Fermi velocity, density of states near the Fermi level and net spin moment per atom for a set of crystals of three elements

We calculated the Fermi velocity, density of states near the Fermi level and net spin moment per atom of 7 crystals of three elements with LDA in SIESTA and give the results in the table. These values rest on structures relaxed earlier with PBEsol. The mean atomic mass is read off the formula, so it does not depend on the calculations.

\begin{tabular}{lrrrr}
\hline
crystal & mean atomic mass (u) & mean Fermi velocity (×10⁵ m/s) & DOS within 0.2 eV of the Fermi level (states/eV per atom) & net moment per atom (μB) \\
\hline
Mn2PF (R-3m) & 40 & 2.762 & 0.819 & 1.7 \\
AlCoNi (half-Heusler) & 48 & 1.620 & 1.673 & 0.5 \\
ScVZn2 (P4/mmm) & 57 & 1.922 & 1.010 & 0.3 \\
Mn2CoNi (P4/mmm) & 57 & 2.437 & 0.999 & 2.1 \\
AlCo2Rh (Pmmm) & 62 & 2.059 & 1.454 & 0.0 \\
TaMn2Al (Heusler) & 79 & 2.291 & 0.803 & 0.5 \\
Fe2CoPt (Cmmm) & 91 & 2.934 & 0.980 & 1.8 \\
\hline
\end{tabular}

As a tendency, the crystals with the larger net spin moments per atom are also those with the higher Fermi velocities, with some exceptions. AlCoNi and AlCo2Rh go the other way. Although the net spin moment per atom of AlCoNi is larger (0.5 μB versus 0.0 μB), its Fermi velocity of 1.620 ×10⁵ m/s is lower than the 2.059 ×10⁵ m/s found for AlCo2Rh.